**Minimum optical phonon frequency and Young's modulus of crystals that contain oxygen**

Calculated with PET-OMat-S in UPET 0.3.1: minimum optical phonon frequency and Young's modulus of 12 crystals that contain oxygen. The formula alone gives the mean atomic mass. It is not an output of the calculations.

```
crystal,min. optical phonon at Γ (cm⁻¹),Young's modulus (GPa),mean atomic mass (u)
HfTi2NbO8 (C222),98.4,111,41
Sr3Ni2O5 (Immm),-75.7,135,46
KGdMo2O6 (P4/mmm),-82.2,139,48
LuScFe4O8 (C2/m),61.6,139,41
HfO2 (P4_2/nmc),54.3,150,70
Sc2AlBiO6 (R3),107.0,174,42
TiTaPb2O6 (Pmm2),12.8,189,74
RuWO5 (Amm2),99.4,225,52
TiSnO4 (Cmmm),-144.8,238,38
La2CrAlO6 (R-3),73.5,247,45
Hf3VO8 (Pmmm),-212.5,283,60
SiGe2SnO8 (Cmm2),129.7,297,35
```

No clear link between Young's modulus and minimum optical phonon frequency appears here. Of all entries, SiGe2SnO8 shows the highest Young's modulus (297 GPa) and HfTi2NbO8 the lowest (111 GPa).

In this table, a negative frequency marks an imaginary mode. Such a mode means that the structure is not stable in this form. Some of these crystals exist only on paper. Calculations like these cannot tell which of them can be made.